The density, volume per atom and minimum direct gap of 7 crystals that contain oxygen are listed in the table below. All values were calculated at the PBE0+SOC level with the unnamed code.

| crystal | structure | density (g/cm³) | volume per atom (Å³) | minimum direct gap (eV) |
|---|---|---|---|---|
| ZrTiZn2O6 | R3 | 5.572 | 10.902 | 5.79 |
| HfTiZn2O6 | R3 | 6.936 | 10.848 | 5.78 |
| TiZn2GeO6 | R3 | 5.875 | 9.815 | 5.56 |
| TiZn2SnO6 | R3 | 6.113 | 10.684 | 5.49 |
| TiZn2PbO6 | R3 | 7.181 | 11.141 | 4.26 |
| LuAuO2 | P6_3/mmc | 10.645 | 15.752 | 3.94 |
| ScAuO2 | P6_3/mmc | 8.242 | 13.797 | 3.40 |

In most cases, the minimum direct gap is smaller where the density is higher. An exception is found for HfTiZn2O6 and TiZn2GeO6. The density of HfTiZn2O6 is higher (6.936 g/cm³ against 5.875 g/cm³), yet its minimum direct gap is larger (5.78 eV against 5.56 eV). For TiZn2GeO6 5.875 g/cm³, TiZn2SnO6 6.113 g/cm³, TiZn2PbO6 7.181 g/cm³, where one element is replaced by the next heavier member of its group, the density becomes larger at each step. Among the crystals considered, LuAuO2 has the highest density, at 10.645 g/cm³, while the lowest density, 5.572 g/cm³, is obtained for ZrTiZn2O6.